**A table of volume per atom and formation energy for crystals of space group Pmma**

For each of 9 crystals of space group Pmma, the table shows the volume per atom and formation energy. These are calculated values (r2SCAN, the unnamed code).

```
crystal   volume per atom (Å³)  formation energy (eV/atom)
VWB4                       8.3                     −0.4046
Ni2CuGe2                  12.9                     −0.1813
ZrTaV4                    15.7                     −0.0078
MnFe3                     11.4                      0.1598
HfTiSiGe                  16.8                     −0.4430
NbVSe4                    37.0                     −0.5647
TaNbPd2                   16.5                     −0.3362
CoNiSn2                   17.1                     −0.0617
In3Ru2Pb                  21.7                      0.0055
```

Knowing the formation energy of a crystal in this table says little about its volume per atom. The largest volume per atom belongs to NbVSe4 (37.0 Å³), the smallest volume per atom to VWB4 (8.3 Å³).